# Band gaps of crystals that contain caesium

I used VASP 6.6.1 with revTPSS to calculate the band gaps of 11 crystals that contain caesium, and the table lists the results. The crystal structures were relaxed beforehand with a different method, r2SCAN. The mean atomic mass follows directly from the formula and does not depend on the calculations.

| crystal | structure | band gap (eV) | mean atomic mass (u) |
|---|---|---|---|
| Cs2TiPCl | P-6m2 | 0.0 | 76 |
| Cs4Ge3S3 | Fmm2 | 0.0 | 85 |
| CsOs2O6 | Fd-3m | 0.0 | 68 |
| CsRbAg2F6 | P4/mmm | 0.0 | 55 |
| Cs4ZnAsP | R3m | 1.0 | 100 |
| Cs2SnPbBr6 | P4/mmm | 1.1 | 107 |
| CsCa4AsO3 | P-6m2 | 1.7 | 46 |
| Cs6Br4O | R-3c | 2.3 | 103 |
| CsAgCl2 | Cmcm | 2.4 | 78 |
| CsCdBr3 | P6_3/mmc | 3.2 | 97 |
| Cs3Mg3BrCl8 | Cm | 5.0 | 56 |

Across this set, the band gap gives no reliable indication of the mean atomic mass.